Calculated maximum atomic spin moment and band gap on the k-point mesh for crystals that contain oxygen

For 8 crystals that contain oxygen we calculated the maximum atomic spin moment and band gap on the k-point mesh with r2SCAN, using VASP 6.6.1, and the results are collected in the following table. All structures used here had first been relaxed with PBE+U. Zero stands for any gap under 0.1 eV. We list the mean atomic mass for reference. It is worked out from the formula, not from the calculations.

```
crystal       structure  mean atomic mass (u)  max. spin moment of an atom (μB)  gap on the k-point mesh (eV)
Cr3Ni2O8         Cmc2_1                 30.87                               2.3                           0.0
MnPt2O4          spinel                 72.73                               4.4                           0.0
Cr3NiAg4O8         P2/m                 48.38                               2.9                           0.0
LiV8O13              P1                 28.29                               1.9                           0.1
MnAg6O5            Cmcm                 65.18                               3.6                           0.2
LiZrNiO4         Pmc2_1                 31.55                               0.9                           0.6
Ba3Co2Ge4O14         C2                 45.41                               3.0                           0.6
Ca3CoBiO6          R-3c                 44.01                               0.0                           1.6
```

On the whole, the mean atomic mass goes up with the maximum atomic spin moment: where the maximum atomic spin moment is larger, the mean atomic mass tends to be higher too. The tendency does not hold everywhere. Compare Cr3Ni2O8 and Ca3CoBiO6: the maximum atomic spin moment is 2.3 μB for Cr3Ni2O8 and 0.0 μB for Ca3CoBiO6, while the mean atomic mass is 30.87 u for Cr3Ni2O8 and 44.01 u for Ca3CoBiO6, so the mean atomic mass of Cr3Ni2O8 is lower. The largest maximum atomic spin moment belongs to MnPt2O4 (4.4 μB). The smallest maximum atomic spin moment belongs to Ca3CoBiO6 (0.0 μB).